For 6 crystals of space group P6_3mc, the density, mean nearest-neighbour distance and formation energy below were computed with r2SCAN+SOC using the unnamed code.

| crystal | density (g/cm³) | mean nearest-neighbour distance (Å) | formation energy (eV/atom) |
|---|---|---|---|
| ZnHgS2 | 6.097 | 2.3847 | -0.5913 |
| ZnHgSe2 | 6.814 | 2.5072 | -0.5327 |
| HgZnTe2 | 6.816 | 2.6964 | -0.3698 |
| TiTaAlC | 7.942 | 2.3103 | -0.7668 |
| ZrTaAlC | 8.269 | 2.3818 | -0.7117 |
| TaAlMoC | 9.535 | 2.2921 | -0.4019 |

- In most pairs of crystals, the one with the higher density has the smaller mean nearest-neighbour distance.
- The trend fails for HgZnTe2 against ZnHgS2. With the higher density (6.816 g/cm³ against 6.097 g/cm³), HgZnTe2 has the larger mean nearest-neighbour distance (2.6964 Å against 2.3847 Å).
- The mean nearest-neighbour distance ranges from 2.2921 Å for TaAlMoC to 2.6964 Å for HgZnTe2.